This page collects the change in volume per atom, density of states near the Fermi level and distance to the site's neighbours of 7 point defects in crystals that contain silicon, as calculated with HSE06 in the unnamed code.

| crystal | crystal structure | defect | change in volume (%) | DOS within 0.4 eV of the Fermi level (states/eV per atom) | mean distance to neighbours (Å) |
|---|---|---|---|---|---|
| CoSi2 | fluorite | Sn-doped, cell of 24 atoms | 6.7 | 0.161 | 2.62 |
| PtSi | Pnma | 6.25% Zr | 1.3 | 0.227 | 2.76 |
| Zr5Si3 | P6_3/mcm | Sb-doped, cell of 48 atoms | 0.9 | 0.377 | 2.99 |
| V3Si | Pm-3n | Ga-doped, cell of 32 atoms | 0.7 | 0.805 | 2.69 |
| Pt2Si | I4/mmm | Zn-doped, cell of 24 atoms | 0.5 | 0.239 | 2.70 |
| BaSi2 | P6/mmm | K-doped, cell of 36 atoms | -0.4 | 0.451 | 3.51 |
| Hf3Si2 | P4/mbm | 2.78% Nb | -0.5 | 0.491 | 2.74 |

Crystals with a higher density of states near the Fermi level mostly show a smaller change in volume per atom, with some exceptions. One exception is Ga-doped V3Si against K-doped BaSi2: Ga-doped V3Si has the higher density of states near the Fermi level (0.805 states/eV per atom against 0.451 states/eV per atom), yet its change in volume per atom is larger, at 0.7 % compared with -0.4 %. Sn-doped CoSi2 has the largest change in volume per atom in the table, at 6.7 %, while Hf3Si2 with 2.78% Nb has the smallest change in volume per atom, at -0.5 %.